Crystals of space group P4mm, calculated maximum zone-centre phonon frequency without LO shift, volume per atom and minimum optical phonon frequency

For 15 crystals of space group P4mm, the maximum zone-centre phonon frequency without LO shift, volume per atom and minimum optical phonon frequency were calculated with MACE-MPA-0, using MACE. The values are given in the table below. The mean atomic mass is included for reference. It is obtained from the formula, not from the calculations.

\begin{tabular}{lrrrr}
\hline
crystal & mean atomic mass (u) & max. phonon at Γ, no LO shift (cm⁻¹) & volume per atom (Å³) & min. optical phonon at Γ (cm⁻¹) \\
\hline
YSc2InN4 & 43.7 & 592.45 & 12.8 & 109.6 \\
Ti7Al4Ag3 & 54.8 & 317.17 & 16.6 & 44.9 \\
FeIrBi2O6 & 76.2 & 610.95 & 13.9 & -99.2 \\
ZrRu2MoN2 & 69.6 & 525.69 & 13.0 & -81.8 \\
Mn3In2Ru3C2 & 72.2 & 529.26 & 13.4 & 74.1 \\
WMoO6 & 47.0 & 964.29 & 14.6 & -108.8 \\
Hf2Pt3Rh3B2 & 127.3 & 626.70 & 15.0 & -36.4 \\
CoCu2Pt & 95.3 & 226.59 & 12.8 & 100.1 \\
PdPtGe2 & 111.7 & 203.60 & 16.0 & 70.2 \\
Co3Ni3Ru2 & 69.4 & 208.04 & 11.7 & 120.7 \\
HfSnO3 & 69.0 & 542.09 & 14.7 & -91.3 \\
TaAl3Cu2 & 64.8 & 273.81 & 14.6 & 62.2 \\
ZrNb5CN5 & 53.2 & 614.67 & 11.4 & 43.4 \\
ScAlGa2N4 & 33.4 & 697.18 & 10.0 & -120.6 \\
PtRuSiGe & 99.2 & 299.17 & 14.5 & -31.3 \\
\hline
\end{tabular}

A higher maximum zone-centre phonon frequency without LO shift tends to go with a lower minimum optical phonon frequency in this table. YSc2InN4 and PtRuSiGe run against this tendency. Although YSc2InN4 has the higher maximum zone-centre phonon frequency without LO shift (592.45 cm⁻¹, compared with 299.17 cm⁻¹ for PtRuSiGe), its minimum optical phonon frequency of 109.6 cm⁻¹ is higher than the −31.3 cm⁻¹ of PtRuSiGe. The maximum zone-centre phonon frequency without LO shift ranges from 203.60 cm⁻¹ for PdPtGe2 to 964.29 cm⁻¹ for WMoO6. A negative entry in the phonon frequency table stands for an imaginary frequency. Where one occurs, the structure is regarded as not stable in this form.